### Exercise: volume per atom, bulk modulus and shear modulus across crystals that contain germanium

Using the unnamed code with r2SCAN, volume per atom, bulk modulus and shear modulus were computed for 12 crystals that contain germanium, and these values make up the table below. Only the mean atomic mass was obtained without calculation, simply from the formula.

| crystal | structure | volume per atom (Å³) | bulk modulus (GPa) | shear modulus (GPa) | mean atomic mass (u) |
|---|---|---|---|---|---|
| Si2GeSn | Pmm2 | 24.07 | 72.6 | 50 | 62 |
| ReGe2 | I4/mmm | 14.83 | 186.3 | 96 | 110 |
| FeCo2Ge | Heusler | 11.59 | 211.1 | 102 | 62 |
| SiGe3Sn2 | Imm2 | 26.00 | 62.1 | 44 | 81 |
| LaAlGe | I4_1md | 23.57 | 75.6 | 51 | 80 |
| Si5Ge3 | P-43m | 21.02 | 87.6 | 65 | 45 |
| Pt4GeTe5 | R-3m | 22.03 | 105.4 | 44 | 149 |
| Si3GeO8 | P2/m | 8.16 | 295.7 | 203 | 24 |
| Si2GeSn | P31m | 24.08 | 72.8 | 51 | 62 |
| Si3Ge | Fmm2 | 21.89 | 82.9 | 50 | 39 |
| Si13Ge | R3 | 20.32 | 95.3 | 68 | 31 |
| Ir4SiGe3 | R3 | 14.22 | 230.6 | 66 | 127 |

The volume per atom ranges from 8.16 Å³ for Si3GeO8 up to 26.00 Å³ for SiGe3Sn2. Bulk modulus and volume per atom tend to move in opposite directions here, a higher bulk modulus mostly coming with a smaller volume per atom. Compare Pt4GeTe5 with Si5Ge3. With 105.4 GPa against 87.6 GPa, Pt4GeTe5 has the higher bulk modulus, and still its volume per atom is larger: 22.03 Å³ against 21.02 Å³.